The table that follows reports the Debye temperature, volume per atom and longitudinal speed of sound of 8 crystals that contain silver, each calculated with PBEsol in VASP 6.6.1.

| crystal | elastic Debye temperature (K) | volume per atom (Å³) | longitudinal speed of sound (km/s) |
|---|---|---|---|
| InTlAg2I4 (I422) | 122 | 31.6 | 2.29 |
| AlAgTeSe (I2_12_12_1) | 202 | 26.9 | 3.82 |
| Mg2Ag2SbAs (P-4m2) | 192 | 21.2 | 3.89 |
| Li2Al3AgTe6 (P31m) | 190 | 26.1 | 3.50 |
| Ga4Ag2As2Se3S (C2) | 248 | 23.2 | 4.21 |
| SrAg3 (Cu3Au type) | 138 | 22.0 | 2.93 |
| In2CuAgTe4 (I-4) | 179 | 31.3 | 3.41 |
| AlAgO2 (I-42d) | 245 | 12.5 | 5.18 |

In general, the Debye temperature is higher where the longitudinal speed of sound is higher, although the trend is not strict. Compare Mg2Ag2SbAs with AlAgTeSe. The longitudinal speed of sound is higher for Mg2Ag2SbAs (3.89 km/s against 3.82 km/s), but the Debye temperature of Mg2Ag2SbAs is lower (192 K against 202 K). The Debye temperature ranges from 122 K for InTlAg2I4 up to 248 K for Ga4Ag2As2Se3S.